Palladium-doped crystals and their calculated change in volume per atom and distance to the site's neighbours

The table below lists 10 palladium-doped crystals with their change in volume per atom and distance to the site's neighbours. All of these values come from PBE calculations run in the unnamed code.

| crystal | crystal structure | defect | change in volume (%) | mean distance to neighbours (Å) |
|---|---|---|---|---|
| HfTiO4 | Cm | Pd-doped, cell of 48 atoms | 0.487 | 2.05 |
| Cu2O | Pn-3m | Pd-doped, cell of 48 atoms | 0.486 | 2.06 |
| TaCo2 | cubic Laves | Pd-doped, cell of 24 atoms | 1.850 | 2.47 |
| Co4RuSi10 | Immm | Pd-doped, cell of 30 atoms | 2.207 | 2.49 |
| MnFe6Co | P4/mmm | Pd-doped, cell of 32 atoms | 1.619 | 2.55 |
| Al8CoCuRu2 | P4/mmm | Pd-doped, cell of 48 atoms | 0.199 | 2.57 |
| MgBe8CdCu2 | P-4m2 | Pd-doped, cell of 48 atoms | 0.414 | 2.64 |
| TaCo2Ir | P4/mmm | Pd-doped, cell of 32 atoms | 0.060 | 2.66 |
| Pt | fcc | Pd-doped, cell of 27 atoms | -0.128 | 2.80 |
| Ag | fcc | Pd-doped, cell of 27 atoms | -0.754 | 2.91 |

As a rough pattern, crystals with a larger change in volume per atom tend to have a smaller distance to the site's neighbours, though not every pair follows it. Pd-doped Co4RuSi10 and Pd-doped HfTiO4 go against the trend. Pd-doped Co4RuSi10 has the larger change in volume per atom of the two (2.207 % versus 0.487 %), but its distance to the site's neighbours of 2.49 Å is larger than the 2.05 Å we get for Pd-doped HfTiO4. Of all the crystals here, Pd-doped Ag has the largest distance to the site's neighbours, at 2.91 Å, and Pd-doped HfTiO4 has the smallest, at 2.05 Å.